Results for crystals of space group P2_1/m: formation energy and volume per atom

Listed below are 13 crystals of space group P2_1/m with their formation energy and volume per atom, as obtained from PBEsol calculations in Quantum ESPRESSO.

| crystal | formation energy (eV/atom) | volume per atom (Å³) |
|---|---|---|
| MgSnO2 | −1.863 | 15.87 |
| ZrTiSe4 | −1.153 | 21.14 |
| TiVO4 | −2.735 | 15.92 |
| Si2GeN4 | −0.896 | 11.09 |
| YHO2 | −2.750 | 10.81 |
| ZrTaSi2 | −0.738 | 16.02 |
| Ta3NbC2 | −0.643 | 13.67 |
| TiMo2 | −0.089 | 15.39 |
| Ga6Se7 | −0.428 | 21.13 |
| KHS | −0.803 | 22.12 |
| NbV | 0.070 | 15.31 |
| ZrNb | 0.068 | 19.66 |
| Cu2PdSn | −0.223 | 14.47 |

The volume per atom ranges from 10.81 Å³ for YHO2 to 22.12 Å³ for KHS. Within this set of crystals, the volume per atom cannot be inferred from the formation energy, since no clear connection between the two is present.

A similar formation energy does not imply a similar volume per atom, as seen for TiVO4 (−2.735 eV/atom, 15.92 Å³) and YHO2 (−2.750 eV/atom, 10.81 Å³). The average volume per atom differs between the 3 crystals that contain zirconium (18.94 Å³) and the rest of the table (15.58 Å³).